## Table of minimum optical phonon frequency, maximum zone-centre phonon frequency without LO shift and refractive index for crystals that contain aluminium

The table lists the minimum optical phonon frequency, maximum zone-centre phonon frequency without LO shift and refractive index of 10 crystals that contain aluminium, as calculated with PBEsol in VASP 6.6.1.

| crystal | structure | min. optical phonon at Γ (cm⁻¹) | max. phonon at Γ, no LO shift (cm⁻¹) | long-wavelength refractive index |
|---|---|---|---|---|
| AlInP2 | Pmn2_1 | 52.4 | 425.24 | 3.1 |
| GaAlP2 | Cm | 82.3 | 438.08 | 3.1 |
| AlCuS2 | R-3m | 93.8 | 482.09 | 2.7 |
| La2ScAlO6 | R-3 | -30.7 | 721.67 | 2.2 |
| Al5InN6 | R3 | 154.0 | 737.02 | 2.2 |
| LaAl2InO6 | R32 | -107.6 | 744.93 | 2.2 |
| ScAl3O6 | Cm | 140.5 | 791.30 | 1.9 |
| Al3GaO6 | Cm | 154.8 | 800.18 | 1.8 |
| Al5GaN6 | P3m1 | 100.7 | 841.82 | 2.2 |
| YAlO3 | P6_3/mmc | 111.9 | 848.70 | 2.0 |

Crystals that contain oxygen, 5 in number, have a mean refractive index of 2.0. For the others the mean is 2.7. The refractive index mostly decreases as the maximum zone-centre phonon frequency without LO shift increases. An exception is Al5GaN6: its maximum zone-centre phonon frequency without LO shift is higher than that of ScAl3O6 (841.82 cm⁻¹ against 791.30 cm⁻¹), yet its refractive index is higher (2.2 against 1.9). Negative entries among the phonon frequencies stand for imaginary modes, which show that the structure is unstable in this form.